Point defects in crystals that contain hafnium: calculated change in volume per atom, maximum gap near the Fermi level and maximum atomic spin moment

All values of change in volume per atom, maximum gap near the Fermi level and maximum atomic spin moment in the table refer to 7 point defects in crystals that contain hafnium and were computed with the unnamed plane-wave code at the r2SCAN level.

```
crystal    crystal structure                      defect  change in volume (%)  max. gap near the Fermi level (eV)  max. spin moment of an atom (μB)
ZrHf3O8                P-42m   Y-doped, cell of 48 atoms                 0.958                               4.858                              0.04
Hf3TiO8                P-43m   Y-doped, cell of 48 atoms                 1.816                               3.895                              0.05
HfO2                  Pca2_1                     6.25% Y                 1.329                               4.880                              0.09
HfSiO4              I4_1/amd  Sb-doped, cell of 48 atoms                 2.955                               2.962                              0.14
HfGeO4                I4_1/a  Nb-doped, cell of 24 atoms                −0.765                               2.797                              0.55
Zr2HfTiO8                 P2   N-doped, cell of 48 atoms                 0.451                               1.572                              0.62
ZrHfSi2O8                 Cm                     12.5% V                 1.430                               1.482                              0.71
```

The change in volume per atom is largest for Sb-doped HfSiO4 (2.955 %) and smallest for Nb-doped HfGeO4 (−0.765 %). Within this table, the change in volume per atom and the maximum atomic spin moment show no clear relation to each other.